### Crystals that contain chlorine: formation energy and band gap

The table lists the formation energy and band gap of 14 crystals that contain chlorine, calculated with PBE in GPAW. The mean atomic masses are determined by the formulas, not by the calculations.

| crystal | mean atomic mass (u) | formation energy (eV/atom) | band gap (eV) |
|---|---|---|---|
| Cs2KScCl6 (Fm-3m) | 56.3 | -2.158 | 4.02 |
| InAuAsCl (Pmn2_1) | 105.5 | -0.185 | 0.00 |
| Cs6Cl4O (R-3c) | 86.8 | -1.738 | 2.00 |
| Hg2AsCl (R3m) | 127.9 | -0.208 | 0.00 |
| ScV2N2Cl (P-6m2) | 35.1 | -1.033 | 0.00 |
| MgNiPCl (I-4m2) | 37.4 | -0.460 | 0.00 |
| Au6TeSCl2 (C2) | 141.2 | 0.076 | 0.00 |
| CuAg3Cl4 (P-43m) | 66.1 | -0.458 | 0.47 |
| GaAgSbCl (R3m) | 83.7 | -0.330 | 0.40 |
| AlCl3 (Cmcm) | 33.3 | -1.401 | 2.99 |
| Cs2HfWCl6 (P-3m1) | 84.1 | -1.314 | 0.53 |
| In4P3Cl3 (Cm) | 65.9 | -0.457 | 0.00 |
| K4Pb2P2BrCl (Immm) | 74.8 | -0.620 | 0.00 |
| CsAgCl2 (Cmcm) | 77.9 | -1.260 | 2.34 |

No crystal in the table exceeds the formation energy of Au6TeSCl2, which is 0.076 eV/atom, and none falls below that of Cs2KScCl6, which is -2.158 eV/atom. Sorted by band gap, the crystals fall roughly into the reverse order by formation energy. A larger band gap usually comes with a lower formation energy. The tendency does not hold for GaAgSbCl and ScV2N2Cl. The band gap of GaAgSbCl, 0.40 eV, is larger than that of ScV2N2Cl, 0.00 eV, but its formation energy, -0.330 eV/atom, is higher than the -1.033 eV/atom of ScV2N2Cl.